Band gap and ionisation energy of films with (010) faces

The table gives calculated band gap and ionisation energy for 13 films with (010) faces. The calculations were done in Quantum ESPRESSO 7.5 at the PBEsol level.

| crystal | crystal structure | film | band gap (eV) | ionisation energy (eV) |
|---|---|---|---|---|
| Mg3Zn2O5(010) | Immm | 4.2 Å | 2.38 | 5.234 |
| SiGeO4(010) | Pc | 7.1 Å | 3.03 | 7.940 |
| GaIn2P3(010) | Imm2 | 18.2 Å | 1.00 | 5.072 |
| Na3AlGeSe(010) | Ima2 | 6.9 Å | 0.58 | 2.712 |
| Sb2Te2Se(010) | C2/m | 4.2 Å | 1.21 | 4.786 |
| AlGa2InP4(010) | Cm | 9.8 Å | 1.51 | 5.456 |
| ZnSiN2(010) | Pna2_1 | 6.2 Å | 2.41 | 6.119 |
| GaIn3As2P2(010) | Cm | 10.4 Å | 0.87 | 5.048 |
| CuAgS(010) | Pnma | 7.9 Å | 1.36 | 5.499 |
| GaIn3P4(010) | Cm | 4.1 Å | 1.93 | 5.654 |
| Zn2CdHg3Te6(010) | Cm | 20.1 Å | 0.61 | 4.956 |
| B2AsN(010) | C2/m | 6.6 Å | 0.37 | 5.093 |
| AlBN2(010) | Pmc2_1 | 10.0 Å | 2.01 | 5.300 |

When we compare the band gap with the ionisation energy, we see that a larger band gap usually comes with a higher ionisation energy. One case that goes against this is Sb2Te2Se(010) compared with B2AsN(010). With a band gap of 1.21 eV against 0.37 eV, Sb2Te2Se(010) has the larger band gap, but its ionisation energy of 4.786 eV is lower than the 5.093 eV of B2AsN(010).

Mg3Zn2O5(010) compared with CuAgS(010) does not follow the tendency either. With 2.38 eV against 1.36 eV, Mg3Zn2O5(010) has the larger band gap, yet Mg3Zn2O5(010) has an ionisation energy of 5.234 eV, which is lower than the 5.499 eV we got for CuAgS(010). Of all the crystals in the table, SiGeO4(010) has the largest band gap (3.03 eV) and B2AsN(010) the smallest (0.37 eV).